## Results for crystals of space group Pm that contain phosphorus: minimum optical phonon frequency, shear modulus and density

We ran PET-OMAD-S calculations in UPET for 12 crystals of space group Pm that contain phosphorus, and the table gives their minimum optical phonon frequency, shear modulus and density.

| crystal | min. optical phonon at Γ (cm⁻¹) | shear modulus (GPa) | density (g/cm³) |
|---|---|---|---|
| Ga7BP8 | 78.19 | 53 | 4.1 |
| In4B2AsP5 | 44.31 | 41 | 4.8 |
| AlGaIn6P8 | 44.68 | 33 | 4.5 |
| Ga2In4AsP5 | 46.08 | 32 | 4.8 |
| Al2In4AsP5 | 47.58 | 32 | 4.3 |
| In6AsP5 | 45.31 | 31 | 4.9 |
| Al2In4SbP5 | 40.04 | 30 | 4.4 |
| In8As7P | 35.83 | 26 | 5.5 |
| In4As3P | 39.77 | 26 | 5.4 |
| Cd3Pd3P2 | 57.63 | 23 | 8.6 |
| Ag6AsPS8 | 28.38 | 15 | 4.9 |
| Ag6AsPTe8 | 14.59 | 10 | 6.2 |

The shear modulus and the density tend to move in opposite directions: a higher shear modulus usually comes with a lower density. Compare In4B2AsP5 with Al2In4AsP5. With 41 GPa, In4B2AsP5 has a higher shear modulus than Al2In4AsP5 (32 GPa), and still its density of 4.8 g/cm³ is higher than that of Al2In4AsP5, which is 4.3 g/cm³. The same happens for Ga2In4AsP5 and Al2In4SbP5. Although Ga2In4AsP5 has the higher shear modulus of the two (32 GPa for Ga2In4AsP5, 30 GPa for Al2In4SbP5), its density is higher, with 4.8 g/cm³ against 4.4 g/cm³ for Al2In4SbP5. Cd3Pd3P2 tops the table in density with 8.6 g/cm³, while Ga7BP8 comes last with 4.1 g/cm³. A mean density of 4.8 g/cm³ holds for the 8 crystals that contain indium, compared with 6.0 g/cm³ for the others.